Calculated gap between filled and empty levels, outward shift of the neighbours, maximum shift of a host atom and defect formation energy of point defects in crystals that contain selenium

Using PBEsol as implemented in GPAW 26.7.0, the gap between filled and empty levels, outward shift of the neighbours, maximum shift of a host atom and defect formation energy of 12 point defects in crystals that contain selenium were calculated. The results are shown below.

```json
[
  {"crystal": "Ga4SnSe7", "crystal structure": "Pc", "defect": "Ga vacancy (site 3 of 4), cell of 23 atoms", "gap between filled and empty levels (eV)": 0.00, "mean outward shift of neighbours (Å)": -0.17, "max. shift of a host atom (Å)": 1.436, "defect formation energy (eV)": 2.724},
  {"crystal": "Hf2Sn2SeS7", "crystal structure": "Cm", "defect": "Hf vacancy, cell of 23 atoms", "gap between filled and empty levels (eV)": 0.18, "mean outward shift of neighbours (Å)": 0.05, "max. shift of a host atom (Å)": 0.956, "defect formation energy (eV)": 5.897},
  {"crystal": "Zn3Cd3Te5Se", "crystal structure": "P3m1", "defect": "Cd-on-Te antisite (site 5 of 5), cell of 36 atoms", "gap between filled and empty levels (eV)": 0.12, "mean outward shift of neighbours (Å)": -0.06, "max. shift of a host atom (Å)": 0.869, "defect formation energy (eV)": 2.537},
  {"crystal": "Zn2SeS", "crystal structure": "P-4m2", "defect": "S vacancy, cell of 31 atoms", "gap between filled and empty levels (eV)": 1.93, "mean outward shift of neighbours (Å)": -0.24, "max. shift of a host atom (Å)": 0.589, "defect formation energy (eV)": 3.764},
  {"crystal": "LiAgSe", "crystal structure": "P2_1", "defect": "Ag-on-Li antisite (4-fold site), cell of 24 atoms", "gap between filled and empty levels (eV)": 0.15, "mean outward shift of neighbours (Å)": 0.09, "max. shift of a host atom (Å)": 0.446, "defect formation energy (eV)": 1.851},
  {"crystal": "GaCuSeS", "crystal structure": "I2_12_12_1", "defect": "Ga-on-S antisite, cell of 32 atoms", "gap between filled and empty levels (eV)": 0.00, "mean outward shift of neighbours (Å)": 0.14, "max. shift of a host atom (Å)": 0.406, "defect formation energy (eV)": 2.608},
  {"crystal": "Cd4TeSe3", "crystal structure": "P-43m", "defect": "Te-on-Cd antisite, cell of 32 atoms", "gap between filled and empty levels (eV)": 0.21, "mean outward shift of neighbours (Å)": 0.14, "max. shift of a host atom (Å)": 0.246, "defect formation energy (eV)": 2.509},
  {"crystal": "GeSe", "crystal structure": "R3m", "defect": "Se-on-Ge antisite, cell of 32 atoms", "gap between filled and empty levels (eV)": 0.00, "mean outward shift of neighbours (Å)": 0.09, "max. shift of a host atom (Å)": 0.181, "defect formation energy (eV)": 0.806},
  {"crystal": "WMo2Se6", "crystal structure": "–", "defect": "Mo-on-Se antisite (next to 2 Mo and 1 W), sheet, cell of 27 atoms", "gap between filled and empty levels (eV)": 0.15, "mean outward shift of neighbours (Å)": -0.02, "max. shift of a host atom (Å)": 0.127, "defect formation energy (eV)": 5.396},
  {"crystal": "Ge2SeS", "crystal structure": "Cm", "defect": "S-on-Se antisite, cell of 36 atoms", "gap between filled and empty levels (eV)": 0.26, "mean outward shift of neighbours (Å)": -0.05, "max. shift of a host atom (Å)": 0.098, "defect formation energy (eV)": -0.072},
  {"crystal": "Ge3TeSeS", "crystal structure": "P3m1", "defect": "Ge-on-S antisite, cell of 24 atoms", "gap between filled and empty levels (eV)": 0.00, "mean outward shift of neighbours (Å)": -0.04, "max. shift of a host atom (Å)": 0.084, "defect formation energy (eV)": 1.338},
  {"crystal": "LaTlSe2", "crystal structure": "R-3m", "defect": "Se-on-Tl antisite, cell of 28 atoms", "gap between filled and empty levels (eV)": 0.26, "mean outward shift of neighbours (Å)": 0.01, "max. shift of a host atom (Å)": 0.032, "defect formation energy (eV)": 3.105}
]
```

No clear connection between the maximum shift of a host atom and the outward shift of the neighbours can be seen among these crystals.